## Maximum shift of a host atom and maximum gap near the Fermi level of lithium interstitials

The maximum shift of a host atom and maximum gap near the Fermi level shown below for 8 lithium interstitials were calculated with PBE, with every run done in GPAW.

```
crystal	crystal structure	defect	max. shift of a host atom (Å)	max. gap near the Fermi level (eV)
LiCl	rock salt	Li interstitial, cell of 55 atoms	0.449	6.224
LiBr	NiAs type	Li interstitial, cell of 49 atoms	0.494	4.812
SiC	wurtzite	Li interstitial, cell of 37 atoms	0.102	2.182
Al2AsP	P3m1	Li interstitial, cell of 37 atoms	0.119	1.690
Al3As2P	C222	Li interstitial, cell of 25 atoms	0.066	1.224
ZnSe	wurtzite	Li interstitial, cell of 37 atoms	0.131	1.197
Si11Ge	C2	Li interstitial, cell of 37 atoms	0.088	0.590
AlInAs2	P-4m2	Li interstitial, cell of 33 atoms	0.065	0.523
```

Of all the crystals in the table, the Li interstitial in LiCl has the largest maximum gap near the Fermi level (6.224 eV) and the Li interstitial in AlInAs2 has the smallest maximum gap near the Fermi level (0.523 eV). On the whole, the larger the maximum gap near the Fermi level, the larger the maximum shift of a host atom. The rule does not hold for every pair. Although the Li interstitial in SiC has the larger maximum gap near the Fermi level (2.182 eV, compared with 1.197 eV for the Li interstitial in ZnSe), its maximum shift of a host atom of 0.102 Å is smaller than the 0.131 Å of the Li interstitial in ZnSe. If we split the table into crystals that contain aluminium and those that do not, the 3 in the first group have a mean maximum gap near the Fermi level of 1.146 eV and the rest a mean of 3.001 eV.